For this report I calculated the maximum atomic spin moment and maximum gap near the Fermi level of 9 point defects in crystals that contain fluorine, using LDA in GPAW, and the results are gathered in the table below. The crystal structures had already been relaxed with PBE before these calculations were done.

| crystal | crystal structure | defect | max. spin moment of an atom (μB) | max. gap near the Fermi level (eV) |
|---|---|---|---|---|
| MgF2 | rutile | Au-doped, +1.5% biaxial strain in the (001) plane, cell of 24 atoms | 0.635 | 2.3 |
| LiBiF6 | R-3 | Hf-doped, cell of 32 atoms | 0.106 | 4.7 |
| LiMnF3 | P6_322 | Cu interstitial, cell of 31 atoms | 4.454 | 0.8 |
| LiF | rock salt | F vacancy, cell of 31 atoms | 0.029 | 6.0 |
| AlF3 | R-3c | F vacancy, cell of 31 atoms | 0.099 | 5.0 |
| AlTlF4 | I4/mcm | Ge-doped, cell of 24 atoms | 0.292 | 2.4 |
| LiPF6 | R-3 | Sn-doped, +3% biaxial strain in the (0001) plane, cell of 32 atoms | 0.063 | 6.0 |
| CaZnF4 | I4_1/a | F vacancy, cell of 23 atoms | 0.285 | 3.5 |
| Na2LiF3 | P-3m1 | Na vacancy, cell of 23 atoms | 0.096 | 6.5 |

The maximum gap near the Fermi level is largest for the Na vacancy in Na2LiF3, at 6.5 eV, and smallest for the Cu interstitial in LiMnF3, at 0.8 eV. On the whole, crystals with a larger maximum gap near the Fermi level have a smaller maximum atomic spin moment, although the pattern is not perfect. The Na vacancy in Na2LiF3 and the F vacancy in LiF are a case where the tendency fails, since the Na vacancy in Na2LiF3 has the larger maximum gap near the Fermi level (6.5 eV compared with 6.0 eV) but a maximum atomic spin moment that is larger (0.096 μB compared with 0.029 μB).